## Calculated Debye temperature, linear thermal expansion coefficient at 300 K and density for crystals of space group Fm-3m that contain niobium

The table lists 10 crystals of space group Fm-3m that contain niobium with their Debye temperature, linear thermal expansion coefficient at 300 K and density. We calculated these values with PBEsol, using VASP.

| crystal | elastic Debye temperature (K) | linear thermal expansion at 300 K (×10⁻⁶/K) | density (g/cm³) |
|---|---|---|---|
| Ta3Nb | 264 | 7 | 15.0 |
| NbV3 | 281 | 8 | 7.2 |
| Ba2NbAlO6 | 570 | 9 | 6.5 |
| Ba2TiNbO6 | 569 | 8 | 6.5 |
| Nb3W | 269 | 6 | 11.4 |
| TaNbIr6 | 454 | 6 | 20.2 |
| TaNb3 | 260 | 7 | 10.9 |
| NbVIr6 | 475 | 6 | 19.0 |
| NbW3 | 369 | 5 | 16.7 |
| NbMo3 | 445 | 5 | 10.0 |

A larger linear thermal expansion coefficient at 300 K usually goes with a lower density in this set. Ta3Nb and NbMo3 form an exception. Ta3Nb leads in linear thermal expansion coefficient at 300 K, with 7 ×10⁻⁶/K against 5 ×10⁻⁶/K. Its density is higher nonetheless, with 15.0 g/cm³ against 10.0 g/cm³.